# Ionisation energy, electron affinity, mean nearest-neighbour distance and surface energy for a set of films with (101) faces

For this exercise I calculated the ionisation energy, electron affinity, mean nearest-neighbour distance and surface energy of 12 films with (101) faces with PBEsol, running VASP, and collected the results in the table below.

```
crystal        crystal structure    film  ionisation energy (eV)  electron affinity (eV)  mean nearest-neighbour distance (Å)  surface energy (J/m²)
ScAlN2(101)             I4_1/amd   7.7 Å                    3.39                    2.07                               1.9713                  1.845
Ba3In2O6(101)             I4/mmm   4.1 Å                    4.52                    3.28                               2.2268                  0.713
PtS(101)                P4_2/mmc  12.1 Å                    5.38                    4.94                               2.2727                  0.906
Bi2SeO2(101)              I4/mmm   7.4 Å                    4.76                    3.07                               2.3143                  0.483
Gd2SeO2(101)              I4/mmm  10.9 Å                    3.22                    1.70                               2.3460                  0.914
TlS(101)                  I4/mcm   7.7 Å                    4.88                    3.86                               2.5588                  0.416
BaZn2As2(101)             I4/mmm   7.8 Å                    4.49                    3.88                               2.6352                  0.632
InTlSe2(101)              I4/mcm  10.4 Å                    4.81                    3.62                               2.6973                  0.461
NaMgAs(101)               P4/nmm  11.2 Å                    4.83                    4.34                               2.7449                  0.815
GaTlTe2(101)              I4/mcm   5.3 Å                    4.88                    4.18                               2.7903                  0.190
KAlTe2(101)               I4/mcm   5.3 Å                    4.55                    2.31                               2.8673                  0.144
InTe(101)                 I4/mcm   8.1 Å                    4.28                    4.08                               2.8722                  0.426
```

The highest ionisation energy in the table belongs to PtS(101) (5.38 eV), the lowest to Gd2SeO2(101) (3.22 eV). I see a tendency for ionisation energy and electron affinity to go up together, with some exceptions.

Among the exceptions I count Bi2SeO2(101) and InTe(101). Here the crystal with the higher ionisation energy, Bi2SeO2(101) (4.76 eV against 4.28 eV), has the smaller electron affinity (3.07 eV against 4.08 eV). The ionisation energy of BaZn2As2(101) (4.49 eV) is close to that of KAlTe2(101) (4.55 eV). Their electron affinities, 3.88 eV and 2.31 eV, differ clearly.